Distance to the site's neighbours, maximum atomic spin moment and density of states near the Fermi level of point defects in crystals that contain silicon

This table lists 6 point defects in crystals that contain silicon with their distance to the site's neighbours, maximum atomic spin moment and density of states near the Fermi level. All values were calculated with PBEsol in VASP.

| crystal | crystal structure | defect | mean distance to neighbours (Å) | max. spin moment of an atom (μB) | DOS within 0.4 eV of the Fermi level (states/eV per atom) |
|---|---|---|---|---|---|
| CoRuSi | P-62m | Sb-doped, cell of 27 atoms | 2.61 | 1.303 | 1.10 |
| LaCoCuSi2 | I-4m2 | Ni-doped, cell of 25 atoms | 2.37 | 0.589 | 0.67 |
| YFe2Si2 | I4/mmm | In-doped, cell of 25 atoms | 2.50 | 0.681 | 0.88 |
| MnSi | P2_13 | 6.25% Zn | 2.59 | 1.368 | 0.77 |
| MnAg2SiO4 | P-3m1 | 12.5% Pb, +3% biaxial strain in the (0001) plane | 2.86 | 2.567 | 0.23 |
| VPtSi | half-Heusler | 12.5% Al | 2.54 | 1.122 | 0.78 |

The largest maximum atomic spin moment in the table belongs to MnAg2SiO4 with 12.5% Pb, at 2.567 μB, and the smallest to Ni-doped LaCoCuSi2, at 0.589 μB. Crystals with a larger distance to the site's neighbours mostly have a larger maximum atomic spin moment as well, though the rule does not hold for every pair. For Sb-doped CoRuSi and MnSi with 6.25% Zn the tendency is reversed: distance to the site's neighbours 2.61 Å against 2.59 Å, maximum atomic spin moment 1.303 μB against 1.368 μB, so Sb-doped CoRuSi has the larger distance to the site's neighbours but the smaller maximum atomic spin moment.